# Crystals that contain magnesium: longitudinal speed of sound and bulk modulus

The longitudinal speed of sound and bulk modulus shown here for 16 crystals that contain magnesium are calculated values. SIESTA 5.4.2 was used, with LDA as the method.

```
crystal	longitudinal speed of sound (km/s)	bulk modulus (GPa)
LiMg (CsCl type)	6.4	29.65
MgZnAsI (P3m1)	3.0	31.64
Mg2TeS (Cm)	4.2	40.04
CaMg2Bi2 (P-3m1)	3.6	42.14
Mg3CdTe3Se (Pmm2)	3.8	43.70
MgCd2HgTe4 (I-4)	3.2	45.90
Mg3Sb2 (P-3m1)	4.3	48.03
Mg2SeS (P3m1)	5.2	54.07
MgHgSe2 (P-4m2)	3.5	54.41
Mg2SeS (Cm)	5.2	54.57
Mg4SiGe (P4/mmm)	6.9	59.04
MgAu (CsCl type)	3.9	111.32
Mg3ZnO4 (P4/mmm)	8.6	170.69
MgZnSn2O6 (R3)	6.5	171.02
Mg3ZnO4 (Cmmm)	8.5	172.06
MgBe3O4 (Pm)	10.1	192.35
```

Of all crystals in the table, LiMg has the lowest bulk modulus (29.65 GPa) and MgBe3O4 the highest (192.35 GPa). Crystals with a higher bulk modulus tend to have a higher longitudinal speed of sound as well. This does not hold for every pair. MgHgSe2 has a higher bulk modulus than LiMg (54.41 GPa against 29.65 GPa), but a lower longitudinal speed of sound (3.5 km/s against 6.4 km/s). The mean bulk modulus is 176.53 GPa for the 4 crystals that contain oxygen and 51.21 GPa for all others.